**Computed bulk modulus and transverse speed of sound for crystals of space group P6_3/mmc**

The bulk modulus and transverse speed of sound shown here for 13 crystals of space group P6_3/mmc come from r2SCAN calculations run in VASP 6.6.1.

<table>
<tr><th>crystal</th><th>bulk modulus (GPa)</th><th>transverse speed of sound (km/s)</th></tr>
<tr><td>TiN</td><td>237.8</td><td>4.8</td></tr>
<tr><td>La</td><td>23.5</td><td>1.5</td></tr>
<tr><td>CsHgSb</td><td>23.1</td><td>1.4</td></tr>
<tr><td>MoB2</td><td>293.9</td><td>5.9</td></tr>
<tr><td>C</td><td>452.0</td><td>12.5</td></tr>
<tr><td>TiAs</td><td>127.0</td><td>3.7</td></tr>
<tr><td>Si</td><td>97.4</td><td>5.4</td></tr>
<tr><td>GaN</td><td>164.8</td><td>3.8</td></tr>
<tr><td>Cu</td><td>161.4</td><td>2.4</td></tr>
<tr><td>ScN</td><td>171.0</td><td>4.6</td></tr>
<tr><td>AlN</td><td>226.9</td><td>6.2</td></tr>
<tr><td>BaAuBi</td><td>43.9</td><td>1.6</td></tr>
<tr><td>Ti3AlC2</td><td>168.3</td><td>5.7</td></tr>
</table>

On the whole, a higher transverse speed of sound goes along with a higher bulk modulus in this table. Si and GaN go against the trend. With 5.4 km/s against 3.8 km/s, Si has the higher transverse speed of sound, yet its bulk modulus of 97.4 GPa is lower than the 164.8 GPa of GaN. Ti3AlC2 breaks the pattern too when set against TiN. Its transverse speed of sound is higher (5.7 km/s compared with 4.8 km/s), but the bulk modulus of Ti3AlC2 (168.3 GPa) is lower than that of TiN (237.8 GPa). The highest transverse speed of sound in the table belongs to C, at 12.5 km/s, and the lowest transverse speed of sound belongs to CsHgSb, at 1.4 km/s.